## Calculated volume per atom and density of crystals of three elements

In VASP 6.6.1, with PBE, the volume per atom and density were calculated for 9 crystals of three elements, and the table reports the results. The column of mean atomic mass needs no calculation, since it follows from the formula.

```
crystal	structure	volume per atom (Å³)	density (g/cm³)	mean atomic mass (u)
Si2BiTe2	P4/mmm	42.2	4.1	104
TiHg3Sb2	P-3m1	27.1	9.1	149
PrBi3H	Pm-3m	25.6	10.0	154
Ga3InP4	Cm	22.2	4.2	56
TiMoSi4	F222	13.9	5.1	43
PtReB	P4/nmm	13.0	16.6	131
ZrSnO4	P-4m2	11.8	6.4	46
Si3B2C2	P-6m2	11.8	2.6	19
YAl3N4	Pm-3m	10.5	4.5	28
```

The density ranges from 2.6 g/cm³ for Si3B2C2 to 16.6 g/cm³ for PtReB. In general, a higher density goes with a higher mean atomic mass in this table. The tendency does not hold for TiMoSi4 and Si2BiTe2. Of the two, TiMoSi4 has the higher density (5.1 g/cm³ against 4.1 g/cm³), while its mean atomic mass is lower: 43 u against 104 u. Although its atoms are heavier, Si2BiTe2 is the less dense of the two because they take up more room, with a volume per atom of 42.2 Å³ against 13.9 Å³ for TiMoSi4. Averaged over the 3 crystals that contain silicon, the density comes to 3.9 g/cm³. For the others the mean is 8.5 g/cm³.